## Results for crystals that contain copper: formation energy and density

The following table holds calculated formation energy and density for 10 crystals that contain copper. The calculations used PET-OMAD-S and were run in UPET.

```
crystal               formation energy (eV/atom)  density (g/cm³)
Cu3AgPt2 (Amm2)                            -0.04           14.101
K3Cu3P2 (R-3m)                             -0.30            3.424
CuAg3Sn2 (Immm)                             0.03            9.197
AlCuAg (Imma)                              -0.12            7.665
CdCu4HgSn2Te8 (Amm2)                       -0.13            6.396
CuAu (WC type)                              0.02           14.896
Cu2AuCl3 (P-3m1)                           -0.11            7.063
CdCuS2 (C2/m)                              -0.29            5.361
Cu6SiSn (Pmm2)                             -0.05            8.638
CuRu (Cmmm)                                 0.40           10.706
```

As a tendency, the formation energy is higher in those crystals whose density is higher. Cu3AgPt2 and CuAg3Sn2 go against this tendency: Cu3AgPt2 has the higher density of the two (14.101 g/cm³ against 9.197 g/cm³), yet its formation energy, -0.04 eV/atom, is lower than that of CuAg3Sn2, 0.03 eV/atom.